### Computed minimum direct gaps of crystals that contain indium

We look at 8 crystals that contain indium in this table. The minimum direct gaps were calculated with PBE0, using PySCF. Before these calculations, the structures had been relaxed with LDA. Mean atomic mass comes straight from the chemical formula, not from the calculations.

```
crystal     structure  mean atomic mass (u)  minimum direct gap (eV)
AlIn2Sb3         P3m1                 103.7                     1.76
In4AsP3          Amm2                  78.4                     1.79
InSb      zinc blende                 118.3                     1.03
AlIn3As4           Cm                  83.9                     1.62
In2AsP         Pmn2_1                  83.9                     1.61
In3AsP2          P3m1                  80.2                     1.67
InAs         wurtzite                  94.9                     1.10
In3BN4           P3m1                  51.4                     1.94
```

The mean atomic mass and the minimum direct gap mostly move in opposite directions here. Where the mean atomic mass is higher, the minimum direct gap is usually smaller. AlIn2Sb3 and In2AsP break the pattern. AlIn2Sb3 has the higher mean atomic mass, at 103.7 u against 83.9 u. Its minimum direct gap, 1.76 eV, is larger than the 1.61 eV of In2AsP. The largest minimum direct gap belongs to In3BN4 (1.94 eV). The smallest minimum direct gap belongs to InSb (1.03 eV).